# Point defects in crystals that contain aluminium: defect formation energy and density of states near the Fermi level

For 12 point defects in crystals that contain aluminium, the table reports the defect formation energy and density of states near the Fermi level, computed at the PBEsol level in VASP 6.6.1.

| crystal | crystal structure | defect | defect formation energy (eV) | DOS within 0.4 eV of the Fermi level (states/eV per atom) |
|---|---|---|---|---|
| Al4CuRu | R-3m | Ru vacancy, cell of 23 atoms | 1.5 | 0.383 |
| SrAlSi | P-6m2 | Al-on-Si antisite, cell of 24 atoms | 0.7 | 0.392 |
| Al10WMo | P312 | Al vacancy (site 4 of 5), cell of 35 atoms | 2.0 | 0.280 |
| ZrAl3 | I4/mmm | Zr-on-Al antisite (site 2 of 3), cell of 32 atoms | 0.2 | 0.319 |
| AlW2N | P6_3/mmc | W-on-Al antisite, cell of 32 atoms | 1.3 | 0.612 |
| Al4PN3 | P3m1 | P-on-Al antisite (site 4 of 4), cell of 32 atoms | 0.3 | 0.035 |
| Al5CuWMo | P4/mmm | Cu-on-W antisite, cell of 32 atoms | 0.6 | 0.227 |
| Al3CuAg | P3m1 | Cu-on-Ag antisite, cell of 30 atoms | -0.4 | 0.302 |
| AlCuAg | Imm2 | Ag vacancy, cell of 26 atoms | 0.9 | 0.250 |
| Al5Ni2 | C2/m | Al-on-Ni antisite, cell of 28 atoms | 2.1 | 0.336 |
| Zr6Al2Fe | P-62m | Al-on-Zr antisite (14-fold site), cell of 27 atoms | -0.3 | 0.999 |
| Al4CoNiRu2 | R-3m | Co-on-Al antisite (14-fold site), cell of 32 atoms | 2.3 | 0.425 |

Of the crystals listed, the Al-on-Zr antisite in Zr6Al2Fe has the highest density of states near the Fermi level (0.999 states/eV per atom) and the P-on-Al antisite in Al4PN3 the lowest (0.035 states/eV per atom). The defect formation energy does not follow the density of states near the Fermi level in any evident way within this set. The defects are neutral, and their energies are for atoms exchanged with the pure elements.